### Calculated minimum direct gaps of crystals of space group R3m

The following 12 crystals of space group R3m are shown with minimum direct gaps. The calculations used revPBE and were run in Quantum ESPRESSO 7.5. The geometries come from an earlier relaxation with PBE. The mean atomic mass is fixed by the formula. It is not an output of the calculations.

<table>
<tr><th>crystal</th><th>mean atomic mass (u)</th><th>minimum direct gap (eV)</th></tr>
<tr><td>SnPbTeS</td><td>121</td><td>0.30</td></tr>
<tr><td>HgPbS2</td><td>118</td><td>0.51</td></tr>
<tr><td>AlBSbAs</td><td>59</td><td>1.11</td></tr>
<tr><td>YSc3AlN5</td><td>32</td><td>1.18</td></tr>
<tr><td>InGaZnO4</td><td>45</td><td>1.24</td></tr>
<tr><td>LuSc3AlN5</td><td>41</td><td>1.30</td></tr>
<tr><td>CsGeBr3</td><td>89</td><td>1.53</td></tr>
<tr><td>CdPbS2</td><td>96</td><td>1.61</td></tr>
<tr><td>Si4SnC5</td><td>29</td><td>2.69</td></tr>
<tr><td>LaScSb2O6</td><td>52</td><td>3.65</td></tr>
<tr><td>AlBN2</td><td>16</td><td>4.04</td></tr>
<tr><td>Al2O3</td><td>20</td><td>4.13</td></tr>
</table>

In general, the larger the minimum direct gap, the lower the mean atomic mass. One exception is CdPbS2 against YSc3AlN5. CdPbS2 has the larger minimum direct gap (1.61 eV against 1.18 eV), but its mean atomic mass is higher: 96 u against 32 u. Of these crystals, 3 contain lead. Their mean minimum direct gap is 0.81 eV, against 2.32 eV for the others.